For this sheet I ran PET-OMAD-S calculations in UPET 0.3.1 on 13 crystals that contain indium. The table gives the resulting longitudinal speed of sound, maximum zone-centre phonon frequency without LO shift and density. These results say nothing about whether each crystal can be made. A few exist only on paper.

| crystal | structure | longitudinal speed of sound (km/s) | max. phonon at Γ, no LO shift (cm⁻¹) | density (g/cm³) |
|---|---|---|---|---|
| AlInP2 | R3m | 5.7 | 411.6 | 3.7 |
| LiIn2CuS4 | I-4 | 4.4 | 389.9 | 4.1 |
| In2B2SbP3 | Cmm2 | 4.5 | 683.4 | 5.1 |
| NaInSe2 | R-3m | 3.7 | 198.9 | 5.2 |
| Ga2InAs3 | I-4m2 | 4.3 | 246.1 | 5.4 |
| AlIn4Sb5 | I-4m2 | 3.6 | 302.9 | 5.4 |
| GaIn5Sb6 | P3m1 | 3.5 | 196.4 | 5.7 |
| InBAs2 | P-4m2 | 4.7 | 566.0 | 5.7 |
| Al3GaIn4N8 | P3m1 | 6.6 | 776.2 | 5.7 |
| Ga2In5N7 | R3m | 5.7 | 652.5 | 6.7 |
| Y2InN3 | I4/mmm | 6.6 | 556.0 | 6.7 |
| In6Te7 | P2_1/m | 2.7 | 180.5 | 6.7 |
| In2Rh | antifluorite | 3.9 | 162.8 | 8.9 |

In most cases, the crystal with the higher longitudinal speed of sound also has the higher maximum zone-centre phonon frequency without LO shift. I note an exception in Y2InN3 and In2B2SbP3: Y2InN3 has the higher longitudinal speed of sound (6.6 km/s, against 4.5 km/s for In2B2SbP3), while its maximum zone-centre phonon frequency without LO shift of 556.0 cm⁻¹ is lower than the 683.4 cm⁻¹ of In2B2SbP3. Comparing In2Rh with AlIn4Sb5 gives another exception: although In2Rh has the higher longitudinal speed of sound, 3.9 km/s against 3.6 km/s, its maximum zone-centre phonon frequency without LO shift (162.8 cm⁻¹) is lower than that of AlIn4Sb5 (302.9 cm⁻¹).